Calculations with MACE-MPA-0+D3(BJ) in MACE gave the mean nearest-neighbour distance and formation energy of 14 crystals of space group P-3m1. The table shows the results. The mean atomic mass is not a calculated result. It follows from the formula.

| crystal | mean nearest-neighbour distance (Å) | formation energy (eV/atom) | mean atomic mass (u) |
|---|---|---|---|
| Y2O3 | 2.28 | −3.74 | 45.2 |
| Ba3HfTi2O9 | 2.17 | −3.41 | 55.3 |
| Ba3ZrTi2O9 | 2.17 | −3.36 | 49.5 |
| LaTiO3 | 2.15 | −3.12 | 47.0 |
| ZnAl2SiO6 | 1.82 | −2.54 | 24.3 |
| MgZnO2 | 2.12 | −2.23 | 30.4 |
| Hf2SeS3 | 2.56 | −1.62 | 88.7 |
| Sc2InN3 | 2.26 | −1.35 | 41.1 |
| ZnCd5O6 | 2.32 | −1.24 | 60.3 |
| Mo2SeS3 | 2.43 | −0.91 | 61.2 |
| HfSn4S10 | 2.57 | −0.78 | 64.9 |
| ZrSn4Se10 | 2.71 | −0.60 | 90.4 |
| MoTeSe | 2.60 | −0.46 | 100.8 |
| GeSn3Se8 | 2.69 | −0.35 | 88.4 |

The mean nearest-neighbour distance and the mean atomic mass tend to rise together. A larger mean nearest-neighbour distance usually goes with a higher mean atomic mass. An exception is Y2O3. Its mean nearest-neighbour distance of 2.28 Å is larger than the 2.17 Å of Ba3HfTi2O9. Its mean atomic mass of 45.2 u is lower than the 55.3 u of Ba3HfTi2O9. With 2.57 Å and 2.60 Å, HfSn4S10 and MoTeSe hardly differ in mean nearest-neighbour distance. In mean atomic mass they clearly do, with 64.9 u and 100.8 u. Of all crystals here, ZrSn4Se10 has the largest mean nearest-neighbour distance, with 2.71 Å. At the other end is ZnAl2SiO6, with 1.82 Å. Whether every crystal here can be made is not shown by these calculations. Some have only been described on paper.